## Density of states near the Fermi level, outward shift of the neighbours and defect formation energy calculated for point defects in crystals that contain niobium

The table lists the density of states near the Fermi level, outward shift of the neighbours and defect formation energy of 9 point defects in crystals that contain niobium, as calculated with r2SCAN in the unnamed plane-wave code.

```
crystal	crystal structure	defect	DOS within 0.4 eV of the Fermi level (states/eV per atom)	mean outward shift of neighbours (Å)	defect formation energy (eV)
NbN	WC type	Nb vacancy, −0.5% biaxial strain in the (0001) plane, cell of 35 atoms	0.2	0.1	3.773
Hf2TiNb3N6	P3m1	Ti vacancy, cell of 47 atoms	0.3	0.1	3.686
Nb2Si3C5	Imm2	Si vacancy (site 1 of 2), cell of 29 atoms	0.3	0.3	2.578
Nb4P3C	P3m1	Nb vacancy (site 6 of 8), cell of 47 atoms	0.4	-0.2	1.419
Ba2CaNb4PbO12	I4/mmm	Nb vacancy, cell of 39 atoms	0.2	0.1	0.934
NbPS	Immm	S-on-P antisite, cell of 30 atoms	0.5	0.0	0.344
TaNb4Mo5	P4/mmm	Nb-on-Ta antisite, cell of 40 atoms	0.7	0.0	0.135
Nb4WMo5	P4/mmm	Nb-on-W antisite, cell of 40 atoms	0.6	0.0	-0.213
Hf2Ta3NbC6	Pm	Hf-on-Ta antisite (site 3 of 3), cell of 24 atoms	0.3	0.0	-0.824
```

Where the outward shift of the neighbours is larger, the density of states near the Fermi level is, as a rule, lower. This tendency is not followed by the Nb-on-Ta antisite in TaNb4Mo5 and the Nb vacancy in Nb4P3C. Although the Nb-on-Ta antisite in TaNb4Mo5 has the larger outward shift of the neighbours (0.0 Å against −0.2 Å), its density of states near the Fermi level is higher (0.7 states/eV per atom against 0.4 states/eV per atom).